Calculated density, lattice parameter a and formation energy of crystals of space group R32 that contain antimony

The table below lists the density, lattice parameter a and formation energy of 6 crystals of space group R32 that contain antimony, calculated with PBEsol in the unnamed code. Unlike the other columns, the mean atomic mass comes from the formula alone and not from the calculations.

```
crystal      density (g/cm³)  mean atomic mass (u)  a (Å)  formation energy (eV/atom)
Hf3W3Sb2              15.171                 166.3   7.43                      −0.010
Ba2SrPt3Sb3            8.643                 145.9   7.85                      −0.919
BaSr2Pt3Sb3            8.600                 140.3   7.83                      −0.919
Zr3W3Sb2              12.000                 133.6   7.46                      −0.061
Ti3W3Sb2              11.887                 117.3   7.19                      −0.181
LaIn2SbO6              7.092                  58.6   5.83                      −1.866
```

The mean atomic mass and the lattice parameter a tend to rise together: a higher mean atomic mass usually comes with a larger lattice parameter a. Hf3W3Sb2 goes against this trend. Its mean atomic mass is higher than that of BaSr2Pt3Sb3, 166.3 u against 140.3 u. Yet its lattice parameter a is smaller, 7.43 Å against 7.83 Å. Among these crystals, Ba2SrPt3Sb3 has the largest lattice parameter a, at 7.85 Å, and LaIn2SbO6 the smallest, at 5.83 Å. The lattice parameter a shows no steady rise or fall along Ti3W3Sb2 7.19 Å, Zr3W3Sb2 7.46 Å, Hf3W3Sb2 7.43 Å, although only one element changes, moving down its group.